All values in the table come from r2SCAN+rVV10 calculations in the unnamed plane-wave code, and they cover the maximum atomic spin moment, degree of spin polarisation near the Fermi level and volume per atom of 9 crystals that contain cobalt.

| crystal | max. spin moment of an atom (μB) | degree of spin polarisation (%) | volume per atom (Å³) |
|---|---|---|---|
| Fe4Co3Pt (Im-3m) | 3.14 | 62.33 | 12.120 |
| CoSnF6 (Fm-3m) | 2.61 | 100.00 | 15.651 |
| Fe7Co (Fm-3m) | 2.90 | 71.95 | 11.808 |
| ZrCoF6 (Fm-3m) | 2.63 | 100.00 | 16.178 |
| Fe2CoPt (Immm) | 3.04 | 60.29 | 12.559 |
| MnCo5Ni2 (I4/mmm) | 3.44 | 51.55 | 10.969 |
| MnFe4Co3 (Im-3m) | 2.91 | 21.66 | 11.429 |
| Fe4Co3Pd (Im-3m) | 3.16 | 60.71 | 12.031 |
| TiCoF6 (Fm-3m) | 2.66 | 100.00 | 14.335 |

Crystals with a larger volume per atom mostly have a higher degree of spin polarisation near the Fermi level as well, though not in every case. Fe2CoPt doesn't follow this. Its volume per atom is larger than that of Fe7Co (12.559 Å³ against 11.808 Å³), yet its degree of spin polarisation near the Fermi level, 60.29 %, is lower than the 71.95 % of Fe7Co. The largest volume per atom belongs to ZrCoF6 (16.178 Å³), while MnCo5Ni2 has the smallest (10.969 Å³). The 3 crystals that contain fluorine have a mean volume per atom of 15.388 Å³, and the others one of 11.819 Å³.